The following table gives calculated density of states near the Fermi level, longitudinal speed of sound and transverse speed of sound for 14 crystals of three elements. The calculations used r2SCAN and were carried out with the unnamed code.

| crystal | structure | DOS within 0.2 eV of the Fermi level (states/eV per atom) | longitudinal speed of sound (km/s) | transverse speed of sound (km/s) |
|---|---|---|---|---|
| Ti4CN3 | P4/mmm | 0.38 | 10.344 | 6.3 |
| HfTi3C4 | P4/mmm | 0.14 | 8.429 | 5.2 |
| MnAl2Si | P6_3/mmc | 0.43 | 8.164 | 4.8 |
| TaVC2 | P4/mmm | 0.48 | 7.767 | 4.7 |
| VMoC | I-4m2 | 0.70 | 7.103 | 4.0 |
| Ti2InB | P6_3/mmc | 0.56 | 6.088 | 3.6 |
| Mn4Co3Pt | P4/mmm | 0.66 | 5.789 | 3.2 |
| Ta2Al5Rh | P4/mmm | 0.55 | 5.774 | 3.2 |
| PtIrW2 | Pmm2 | 0.45 | 5.349 | 3.0 |
| HfZn2Ga | P4/mmm | 0.26 | 4.715 | 2.8 |
| Ti2Pb2O5 | P4/mmm | 0.30 | 4.856 | 2.6 |
| Zr2RuB | P6_3/mmc | 0.81 | 5.327 | 2.4 |
| TaVW2 | P4/mmm | 0.78 | 4.670 | 2.1 |
| InCuAg | half-Heusler | 0.37 | 3.464 | 1.3 |

Across the table, the transverse speed of sound mostly rises with the longitudinal speed of sound, though not in every case. One case that departs from this is Zr2RuB, whose longitudinal speed of sound of 5.327 km/s exceeds the 4.715 km/s of HfZn2Ga, while its transverse speed of sound of 2.4 km/s is lower than the 2.8 km/s of HfZn2Ga.